Values of defect formation energy, maximum shift of a host atom and density of states near the Fermi level for scandium interstitials

Below are 6 scandium interstitials with their defect formation energy, maximum shift of a host atom and density of states near the Fermi level. All values were calculated with PBEsol using the unnamed code.

| crystal | crystal structure | defect | defect formation energy (eV) | max. shift of a host atom (Å) | DOS within 0.4 eV of the Fermi level (states/eV per atom) |
|---|---|---|---|---|---|
| ScInCu | P6_3/mmc | Sc interstitial, cell of 37 atoms | 1.4 | 1.01 | 0.7 |
| Sc4InN3 | P6_3/mmc | Sc interstitial, cell of 49 atoms | 2.6 | 0.91 | 0.3 |
| Sc7P3 | P6_3mc | Sc interstitial, cell of 41 atoms | 3.1 | 0.68 | 1.0 |
| Sc8Se | P-62m | Sc interstitial, cell of 28 atoms | 3.1 | 0.66 | 1.3 |
| Sc5As4Se | I4/m | Sc interstitial, cell of 31 atoms | 4.3 | 0.43 | 0.4 |
| Sc8N5 | R-3m | Sc interstitial, cell of 53 atoms | 4.7 | 0.33 | 0.4 |

Among these, the Sc interstitial in Sc8N5 has the highest defect formation energy (4.7 eV) and the Sc interstitial in ScInCu has the lowest defect formation energy (1.4 eV). In most cases, the crystals with a larger maximum shift of a host atom show a lower defect formation energy.

The defect energies are for neutral defects, with atoms taken from or given to the pure elements.